Table 1 gives calculated values of band gaps for 12 crystals that contain selenium. The calculations used LAK and were run in VASP. The atomic positions and cell shapes had been optimised with r2SCAN+rVV10 in advance. The mean atomic mass is not a calculated result. It follows directly from the chemical formula.

| crystal | band gap (eV) | mean atomic mass (u) |
|---|---|---|
| HfPdSe4 (P2/m) | 0.000 | 100.1 |
| Se2C (Pa-3) | 2.610 | 56.7 |
| GeSnSeS (Pc) | 1.192 | 75.6 |
| ZrPd4Te5Se5 (P3m1) | 0.000 | 103.3 |
| SnSb2Te2Se2 (R3m) | 0.151 | 110.8 |
| PtSeS (P6_3mc) | 0.802 | 102.0 |
| WMo3Te3Se3S2 (Pm) | 0.741 | 96.3 |
| VMo3Se8 (Imm2) | 0.000 | 80.9 |
| Se2C (Pbcn) | 2.220 | 56.7 |
| Se2C (Pnma) | 2.169 | 56.7 |
| HfPd4Te5Se5 (P3m1) | 0.000 | 109.1 |
| Se2C (Cmce) | 2.022 | 56.7 |

The 4 crystals that contain carbon have a mean band gap of 2.255 eV. The remaining crystals average 0.361 eV. Where the band gap is larger, the mean atomic mass is usually lower. One exception concerns PtSeS and VMo3Se8. Of the two, PtSeS has the larger band gap, at 0.802 eV compared with 0.000 eV. Its mean atomic mass of 102.0 u is nevertheless higher than the 80.9 u found for VMo3Se8.